## Computed minimum direct gaps, crystals of space group R3m

The table below gives calculated minimum direct gaps for 18 crystals of space group R3m, obtained with r2SCAN+D3(BJ) as implemented in VASP 6.6.1. The calculations use structures previously relaxed with a different method, PBE+D3(BJ). Mean atomic masses are included for reference and are derived from the formulae, not from the calculations.

| crystal | minimum direct gap (eV) | mean atomic mass (u) |
|---|---|---|
| BiSbTe3 | 0.248 | 142.71 |
| CdPbTeSe | 1.163 | 131.55 |
| SnPbAs2 | 0.561 | 118.94 |
| BiSbSe3 | 0.148 | 113.53 |
| GaInTe2 | 0.440 | 109.94 |
| GaTe | 0.869 | 98.66 |
| In2PI | 1.368 | 96.88 |
| CdSnSbP | 0.268 | 95.96 |
| In2IN | 0.365 | 92.64 |
| ZnSnSe2 | 0.664 | 85.51 |
| In2PBr | 1.453 | 85.13 |
| GaSe | 1.234 | 74.35 |
| In2PCl | 1.445 | 74.02 |
| ZnIn2S4 | 0.594 | 60.47 |
| LiLaPCl | 2.475 | 53.07 |
| Al2SeS | 2.864 | 41.25 |
| SiGeN2 | 2.446 | 32.18 |
| GeSiC2 | 1.493 | 31.18 |

The largest minimum direct gap in the table belongs to Al2SeS (2.864 eV), and the smallest to BiSbSe3 (0.148 eV). As a rule, though not without exception, a larger minimum direct gap is accompanied by a lower mean atomic mass in this set. One counter-example is CdPbTeSe, whose minimum direct gap of 1.163 eV is larger than the 0.268 eV of CdSnSbP. Even so, its mean atomic mass is higher, at 131.55 u compared with 95.96 u. The entries In2PCl 1.445 eV, In2PBr 1.453 eV, In2PI 1.368 eV differ in a single element, taken from successive rows of one group. The minimum direct gap does not change in one direction throughout. Calculations of this kind cannot tell whether every crystal listed here can be made. Some are known only as theoretical structures.